Data for point defects in crystals that contain caesium: outward shift of the neighbours and maximum shift of a host atom

This table contains calculated outward shift of the neighbours and maximum shift of a host atom for 6 point defects in crystals that contain caesium. Method: PBE. Code: GPAW 26.7.0.

\begin{tabular}{lrrrr}
\hline
crystal & crystal structure & defect & mean outward shift of neighbours (Å) & max. shift of a host atom (Å) \\
\hline
Cs2PdCl4 & P4/mmm & Pd vacancy, cell of 27 atoms & 0.443 & 0.44 \\
CsTlPb2F6 & R3 & Pb vacancy (site 2 of 2), cell of 29 atoms & 0.335 & 1.75 \\
Cs2Se & Pnma & Cs vacancy (3-fold site), cell of 23 atoms & 0.289 & 0.37 \\
Cs2Na2TeS & P4mm & Te-on-S antisite, cell of 24 atoms & 0.163 & 0.17 \\
CsAuBr3 & I4/mmm & Cs vacancy, cell of 29 atoms & 0.058 & 0.15 \\
Cs3RbCl4 & Cmmm & Cs-on-Rb antisite, cell of 32 atoms & 0.053 & 0.05 \\
\hline
\end{tabular}

Crystals with a larger outward shift of the neighbours tend to have a larger maximum shift of a host atom. The trend does not hold for the Pd vacancy in Cs2PdCl4 relative to the Pb vacancy in CsTlPb2F6: outward shift of the neighbours 0.443 Å against 0.335 Å, maximum shift of a host atom 0.44 Å against 1.75 Å. The crystal with the larger outward shift of the neighbours thus has the smaller maximum shift of a host atom.